## Calculated volume per atom and minimum direct gap of crystals that contain phosphorus

For 11 crystals that contain phosphorus, volume per atom and minimum direct gap were calculated with GPAW 26.7.0 at the LDA level, and the results are collected below. As for the mean atomic mass, it is given by the formula rather than computed.

\begin{tabular}{lrrrr}
\hline
crystal & structure & volume per atom (Å³) & minimum direct gap (eV) & mean atomic mass (u) \\
\hline
AlGaSbP & Pmm2 & 23.77 & 0.4 & 62.36 \\
Al6As5P & P3m1 & 21.98 & 2.0 & 47.29 \\
CaBe2P2 & P-3m1 & 15.25 & 1.3 & 24.01 \\
AlGa3P4 & P3m1 & 20.07 & 1.4 & 45.01 \\
GaAlP2 & Pmn2\_1 & 20.07 & 1.4 & 39.66 \\
AlP & zinc blende & 20.09 & 3.2 & 28.98 \\
Al4AsP3 & I-42m & 20.63 & 1.4 & 34.47 \\
Al2GaSb2P & Imm2 & 25.18 & 0.6 & 66.36 \\
CaCd2P2 & P-3m1 & 20.87 & 0.9 & 65.37 \\
Al4SbAsP2 & Pmm2 & 22.51 & 0.6 & 45.82 \\
B4PN3 & Imm2 & 10.22 & 1.0 & 14.53 \\
\hline
\end{tabular}

Looking across the table, mean atomic mass and volume per atom tend to rise together, although the trend is not strict. For AlGa3P4 and Al4AsP3, things go the other way: AlGa3P4 leads in mean atomic mass with 45.01 u against 34.47 u, but its volume per atom is smaller, at 20.07 Å³ compared with 20.63 Å³.